Table of lattice parameter a and minimum direct gap, crystals with the cubic perovskite structure

The table below lists lattice parameter a and minimum direct gap for 15 crystals with the cubic perovskite structure, calculated with PBE in VASP. Unlike the other columns, mean atomic mass follows from the formula and was not calculated.

\begin{tabular}{lrrr}
\hline
crystal & a (Å) & mean atomic mass (u) & minimum direct gap (eV) \\
\hline
NaMgF3 & 3.944 & 21 & 6.4 \\
KCaF3 & 4.481 & 27 & 6.3 \\
LiNbO3 & 3.953 & 30 & 2.5 \\
YScO3 & 4.018 & 36 & 2.4 \\
MgAgF3 & 3.978 & 38 & 2.7 \\
TiSnO3 & 3.947 & 43 & 1.1 \\
LiTaO3 & 3.961 & 47 & 3.1 \\
NaTaO3 & 3.980 & 50 & 3.0 \\
RbSnCl3 & 5.593 & 62 & 0.9 \\
CsGeCl3 & 5.339 & 62 & 1.1 \\
RbTaO3 & 4.069 & 63 & 2.5 \\
TaAgO3 & 3.996 & 67 & 2.2 \\
CsCdCl3 & 5.327 & 70 & 2.1 \\
CsCaBr3 & 5.770 & 83 & 4.6 \\
TlCdCl3 & 5.255 & 85 & 2.5 \\
\hline
\end{tabular}

The lattice parameter a of CsCaBr3 is the largest in the set (5.770 Å), and that of NaMgF3 is the smallest (3.944 Å). Sorting by lattice parameter a roughly sorts by mean atomic mass as well, with a larger lattice parameter a usually meaning a higher mean atomic mass. KCaF3 goes against this: its lattice parameter a is larger than that of LiTaO3 (4.481 Å against 3.961 Å), yet its mean atomic mass is lower (27 u against 47 u). RbSnCl3 and TlCdCl3 are another exception: RbSnCl3 has the larger lattice parameter a (5.593 Å against 5.255 Å), yet its mean atomic mass is lower (62 u against 85 u). With lattice parameter a at 3.944 Å and 3.961 Å, NaMgF3 and LiTaO3 are almost equal there, yet their mean atomic mass differs: 21 u against 47 u.